## Density and volume per atom of crystals of two elements

We calculate the density and volume per atom of 6 crystals of two elements with PBE in the unnamed plane-wave code, and the following table reports the results.

| crystal | structure | density (g/cm³) | volume per atom (Å³) |
|---|---|---|---|
| Te2Se | Pn-3m | 4.6 | 40.5 |
| KBr | NiAs type | 2.6 | 37.8 |
| PbS | zinc blende | 5.4 | 36.7 |
| Ga3Sb | P-3m1 | 6.1 | 22.6 |
| Ga2As | P4/nmm | 6.0 | 19.9 |
| NaH | zinc blende | 1.1 | 17.8 |

We find no clear connection between the density and the volume per atom of these crystals. A simple relation connects density with composition and structure. The mean atomic mass in u, divided by the volume per atom in Å³, gives the density once the result is multiplied by 1.6605 to convert it to g/cm³.